**Crystals of space group R3: volume per atom, lattice parameter c, minimum direct gap and density**

For 7 crystals of space group R3 we calculated the volume per atom, lattice parameter c, minimum direct gap and density with PBEsol+U, running VASP 6.6.1, and the results are summarised below.

| crystal | volume per atom (Å³) | c (Å) | minimum direct gap (eV) | density (g/cm³) |
|---|---|---|---|---|
| HfZn2SiO6 | 9.6 | 13.2456 | 4.46 | 7.5 |
| Zn2SiSnO6 | 9.7 | 13.4004 | 3.02 | 6.4 |
| NaTi2BiO6 | 11.8 | 13.5975 | 2.84 | 5.9 |
| TiCdSb2S6 | 22.2 | 17.3066 | 0.88 | 4.5 |
| TiZnSb2S6 | 20.8 | 16.7887 | 0.74 | 4.4 |
| MgTiSb2S6 | 21.6 | 17.1254 | 0.80 | 3.9 |
| CaTiSb2S6 | 22.9 | 17.6453 | 0.74 | 3.8 |

Crystals with a larger minimum direct gap tend to have a higher density as well. One exception is MgTiSb2S6, whose minimum direct gap of 0.80 eV is larger than the 0.74 eV of TiZnSb2S6, whilst its density, 3.9 g/cm³, is lower than 4.4 g/cm³.